A table of films that contain sulfur: ionisation energy, minimum direct gap and electron affinity

The table brings together 10 films that contain sulfur and their ionisation energy, minimum direct gap and electron affinity, every figure the result of a calculation with LAK, run in VASP. The structures used here come from an earlier relaxation with r2SCAN, a different method from the one used for the values.

```
crystal            crystal structure    film  ionisation energy (eV)  minimum direct gap (eV)  electron affinity (eV)
CdS(11-20)                  wurtzite   8.3 Å                     6.5                     2.49                   4.030
Be4CdSe2S3(11-20)                R3m   7.2 Å                     6.4                     3.24                   3.131
Cd2SeS(100)                   Pmn2_1   8.4 Å                     6.2                     2.12                   4.112
MgHg2S3(11-20)                  P3m1   6.2 Å                     6.1                     1.87                   4.188
Ag3PS4(100)                   Pmn2_1   7.5 Å                     6.0                     2.70                   3.336
Li2S(11-20)                 P6_3/mmc   9.7 Å                     5.4                     3.70                   1.684
CuAgS(010)                      Cmcm  13.4 Å                     4.9                     1.03                   4.249
Pb2TeS(11-20)                   R-3m   8.9 Å                     4.8                     1.63                   3.297
Na2S(111)               antifluorite   7.5 Å                     4.3                     2.95                   1.352
Na4SeS(101)                   P4/mmm   7.7 Å                     4.3                     2.78                   1.480
```

A larger minimum direct gap tends to go with a smaller electron affinity in this table. The trend is not without exceptions. The minimum direct gap of CdS(11-20) is larger than that of Pb2TeS(11-20), 2.49 eV compared with 1.63 eV, but the electron affinity of CdS(11-20) is larger: 4.030 eV against 3.297 eV. The same thing happens with Be4CdSe2S3(11-20) and Na4SeS(101), whose minimum direct gaps are 3.24 eV and 2.78 eV respectively. Despite the larger minimum direct gap, Be4CdSe2S3(11-20) ends up with an electron affinity of 3.131 eV, which is larger than the 1.480 eV of Na4SeS(101). The minimum direct gap spans the range from 1.03 eV for CuAgS(010) to 3.70 eV for Li2S(11-20).